For 8 crystals of space group R-3m that contain oxygen, the maximum zone-centre phonon frequency without LO shift and effective electron mass have been calculated with PBEsol, using VASP 6.6.1. The results are collected in the table below. The column for mean atomic mass requires no calculation, since it is determined by the formula.

| crystal | max. phonon at Γ, no LO shift (cm⁻¹) | mean atomic mass (u) | electron mass (mₑ) |
|---|---|---|---|
| RbTlO2 | 411.28 | 80 | 0.269 |
| LiLaO2 | 425.17 | 44 | 0.556 |
| Na2Li2TeO | 439.73 | 34 | 0.251 |
| LiCrO2 | 565.73 | 23 | 1.154 |
| RhAgO2 | 606.51 | 61 | 0.422 |
| GaAgO2 | 652.78 | 52 | 0.329 |
| Sr3Bi2O8 | 721.85 | 62 | 0.260 |
| Ca3Ta2O8 | 911.57 | 47 | 0.447 |

The values of mean atomic mass and maximum zone-centre phonon frequency without LO shift do not appear to be related in any systematic way here. At the upper end of the range, Ca3Ta2O8 reaches a maximum zone-centre phonon frequency without LO shift of 911.57 cm⁻¹. At the lower end stands RbTlO2, with 411.28 cm⁻¹. Averaged over the 3 crystals that contain lithium, the maximum zone-centre phonon frequency without LO shift is 476.88 cm⁻¹. For the remaining crystals the mean is 660.80 cm⁻¹.